### Data for crystals that contain carbon: mean nearest-neighbour distance, minimum direct gap and density

This table holds calculated mean nearest-neighbour distance, minimum direct gap and density for 6 crystals that contain carbon. I ran the calculations in the unnamed plane-wave code at the r2SCAN+D4 level. The mean atomic mass is listed for reference and follows from the formula alone.

```
crystal       structure  mean nearest-neighbour distance (Å)  minimum direct gap (eV)  mean atomic mass (u)  density (g/cm³)
H2C5S2BrN2       P2_1/c                                 1.35                     1.43                    20              2.1
H4C8N               P-1                                 1.17                     1.62                     9              1.4
CuCSN               R3m                                 1.47                     2.85                    30              3.0
SiC              P6_3mc                                 1.88                     3.55                    20              3.2
SiC         zinc blende                                 1.88                     5.06                    20              3.2
CF4                C2/c                                 1.32                    10.55                    18              2.3
```

I split the table into the 3 crystals that contain nitrogen and the others. The mean density is 2.2 g/cm³ for the first group and 2.9 g/cm³ for the second. The density tends to grow with the mean nearest-neighbour distance, with some exceptions. One deviation concerns H2C5S2BrN2 and CF4: with 1.35 Å against 1.32 Å, H2C5S2BrN2 has the larger mean nearest-neighbour distance, yet its density, 2.1 g/cm³, is lower than the 2.3 g/cm³ of CF4.